# Distance to the site's neighbours, maximum atomic spin moment, density of states near the Fermi level and change in volume per atom calculated for point defects in crystals that contain cobalt

The distance to the site's neighbours, maximum atomic spin moment, density of states near the Fermi level and change in volume per atom shown here were obtained from PBEsol calculations in VASP for 11 point defects in crystals that contain cobalt.

| crystal | crystal structure | defect | mean distance to neighbours (Å) | max. spin moment of an atom (μB) | DOS within 0.4 eV of the Fermi level (states/eV per atom) | change in volume (%) |
|---|---|---|---|---|---|---|
| LaCoCuSi2 | I-4m2 | Zn-doped, cell of 25 atoms | 2.4948 | 0.43 | 0.612 | 1.155 |
| BaCoO3 | P6_3/mmc | 25% Sr | 2.8412 | 0.78 | 0.446 | −2.077 |
| Co2Ni3Pd | P3m1 | 16.7% Zn, −3% biaxial strain in the (0001) plane | 2.5421 | 1.72 | 1.125 | 0.922 |
| FeCoB | Ima2 | 25% C | 2.0951 | 1.90 | 0.856 | −0.800 |
| CoNi3PdPt3 | P-4m2 | 8.33% Cu | 2.6602 | 1.90 | 1.292 | −0.934 |
| FeCo5 | Cm | 10% Ru | 2.4932 | 2.28 | 1.347 | 2.175 |
| FeCo2Ni | P4/mmm | 12.5% Al | 2.4904 | 2.57 | 1.015 | 0.227 |
| Fe4CoNiPt2 | Amm2 | 12.5% Ga | 2.5664 | 2.63 | 1.058 | −0.901 |
| Fe3Co4 | I4mm | 5% Pd | 2.5248 | 2.65 | 0.941 | 1.357 |
| Fe5Co4Pt | P4/mmm | 12.5% Ni | 2.5698 | 2.81 | 0.856 | 0.138 |
| FeCoNiPt | Pmmm | 12.5% Cu | 2.5874 | 2.88 | 0.828 | 0.338 |

The highest density of states near the Fermi level in the table was found for FeCo5 with 10% Ru, at 1.347 states/eV per atom, while the lowest density of states near the Fermi level was that of BaCoO3 with 25% Sr, at 0.446 states/eV per atom. Within this set of crystals, density of states near the Fermi level and change in volume per atom showed no clear connection.